PBE calculations with CP2K were performed for 7 crystals that contain palladium, and the resulting densities of states near the Fermi level are given in the table. The crystal structures were not relaxed in these calculations but taken from a prior relaxation with PBEsol. The values of the mean atomic mass are derived from the composition alone and are not results of the calculations.

```
crystal           mean atomic mass (u)  DOS within 0.2 eV of the Fermi level (states/eV per atom)
Pd2Ge (P-62m)                     95.2                                                       0.22
NiPd2PtSi4 (Pm)                   72.4                                                       0.26
InPd (CsCl type)                 110.6                                                       0.35
Al3CdPd2 (Fmm2)                   67.7                                                       0.40
TiPd4Ge (P-6m2)                   91.0                                                       0.73
CoPd (P4/mmm)                     82.7                                                       1.13
NaPd3 (I4/mmm)                    85.6                                                       1.14
```

No clear relation between density of states near the Fermi level and mean atomic mass is apparent in this set. Among the crystals listed, NaPd3 exhibits the highest density of states near the Fermi level, at 1.14 states/eV per atom, while Pd2Ge exhibits the lowest, at 0.22 states/eV per atom.